# Results for crystals that contain barium: volume per atom and band gap

The volume per atom and band gap shown here for 10 crystals that contain barium come from HSE06 calculations run in the unnamed plane-wave code.

\begin{tabular}{lrr}
\hline
crystal & volume per atom (Å³) & band gap (eV) \\
\hline
BaSi2 (CdI2 type) & 25.407 & 0.00 \\
KBaHf2O6 (Fm-3m) & 14.458 & 0.00 \\
Ba3Co (Cmmm) & 48.251 & 0.00 \\
BaNiIr2 (R3m) & 22.284 & 0.00 \\
BaNaZr2O6 (P4/mmm) & 14.468 & 0.00 \\
BaSn2 (Pnma) & 36.966 & 0.36 \\
BaAgP (P6\_3/mmc) & 26.180 & 0.77 \\
BaSi2 (Pnma) & 29.151 & 1.26 \\
BaSrO2 (P4/mmm) & 19.267 & 3.57 \\
BaNiF6 (R-3m) & 13.755 & 4.21 \\
\hline
\end{tabular}

Sorting by volume per atom doesn't bring the band gap into any clear order here.